**Comparing crystals that contain carbon by elastic constant C44, density and transverse speed of sound**

The table below lists the elastic constant C44, density and transverse speed of sound of 10 crystals that contain carbon, all calculated with r2SCAN in VASP 6.6.1.

```
crystal	structure	C44 (GPa)	density (g/cm³)	transverse speed of sound (km/s)
ZrTiC2	P4/mmm	172	5.77	5.521
HfV3C4	Pm-3m	188	7.96	5.060
NbMoC2	P4/mmm	168	8.18	4.897
Ge5C3	P-43m	128	5.75	4.322
Sc3TlC	Pm-3m	86	6.22	3.783
SnC	zinc blende	125	6.74	3.722
Sc3PbC	Pm-3m	78	6.23	3.638
WC	rock salt	128	15.57	3.372
CdCN2	R-3m	10	4.75	2.219
Ti3SnC	Pm-3m	29	6.00	1.845
```

A higher transverse speed of sound mostly comes with a higher elastic constant C44. The trend does not hold for Sc3TlC and WC. With 3.783 km/s against 3.372 km/s, Sc3TlC is the one whose transverse speed of sound is higher, but its elastic constant C44 is lower (86 GPa against 128 GPa). Of all the crystals here, HfV3C4 has the highest elastic constant C44 (188 GPa) and CdCN2 the lowest (10 GPa).